**Table of Fermi velocity, density and mean nearest-neighbour distance for crystals of space group R-3m that contain tin**

For each of 13 crystals of space group R-3m that contain tin, the table shows the Fermi velocity, density and mean nearest-neighbour distance. These figures were computed with PBEsol, using GPAW.

```
crystal	mean Fermi velocity (×10⁵ m/s)	density (g/cm³)	mean nearest-neighbour distance (Å)
AuSn	13.568	11.8	2.833
SnPb	13.364	9.6	3.403
InSn	13.258	7.5	3.291
AgSn	12.504	8.9	2.920
Ag2Sn	11.164	9.5	2.870
CdSnAs2	7.976	7.1	2.808
NiSnTe2	7.330	7.8	2.746
HgSnS2	5.781	7.3	2.789
HfSn	5.502	11.4	3.064
NiSn	5.279	9.0	2.635
TiSnC2	5.123	6.8	2.237
PtSnO2	4.792	10.0	2.063
KSnS2	2.532	3.7	2.832
```

SnPb has the largest mean nearest-neighbour distance in the table, 3.403 Å. The smallest mean nearest-neighbour distance belongs to PtSnO2, at 2.063 Å. Crystals with a higher Fermi velocity tend to have a larger mean nearest-neighbour distance as well. Compare AuSn with HfSn. With 13.568 ×10⁵ m/s against 5.502 ×10⁵ m/s, AuSn has the higher Fermi velocity. Its mean nearest-neighbour distance, however, is smaller, at 2.833 Å against 3.064 Å. Compare AuSn and SnPb. Their Fermi velocities nearly match at 13.568 ×10⁵ m/s and 13.364 ×10⁵ m/s, while their mean nearest-neighbour distances are 2.833 Å and 3.403 Å.